## Formation energy and mean nearest-neighbour distance of crystals that contain bismuth

For 8 crystals that contain bismuth I computed the formation energy and mean nearest-neighbour distance with revPBE+D3 in SIESTA, and the results are collected in the table below.

```json
[
  {"crystal": "BiF3 (P6_3/mmc)", "formation energy (eV/atom)": -2.53, "mean nearest-neighbour distance (Å)": 2.3867},
  {"crystal": "BiF3 (Fm-3m)", "formation energy (eV/atom)": -2.36, "mean nearest-neighbour distance (Å)": 2.5157},
  {"crystal": "Al5BiP4 (I-4)", "formation energy (eV/atom)": -0.48, "mean nearest-neighbour distance (Å)": 2.4089},
  {"crystal": "Bi2Sb2Se3S3 (R3m)", "formation energy (eV/atom)": -0.39, "mean nearest-neighbour distance (Å)": 2.8248},
  {"crystal": "BiSb3S6 (R3m)", "formation energy (eV/atom)": -0.37, "mean nearest-neighbour distance (Å)": 2.7603},
  {"crystal": "BiSb3Se6 (R3m)", "formation energy (eV/atom)": -0.32, "mean nearest-neighbour distance (Å)": 2.8901},
  {"crystal": "BiSbTe2S (R3m)", "formation energy (eV/atom)": -0.22, "mean nearest-neighbour distance (Å)": 2.9721},
  {"crystal": "BiSb3Te6 (R3m)", "formation energy (eV/atom)": -0.17, "mean nearest-neighbour distance (Å)": 3.0855}
]
```

As a rough rule in this table, the formation energy is higher for crystals whose mean nearest-neighbour distance is larger, although not every pair follows it. The trend breaks for BiF3 (Fm-3m) relative to Al5BiP4, where a larger mean nearest-neighbour distance (2.5157 Å rather than 2.4089 Å) comes with a formation energy that is lower, namely −2.36 eV/atom rather than −0.48 eV/atom.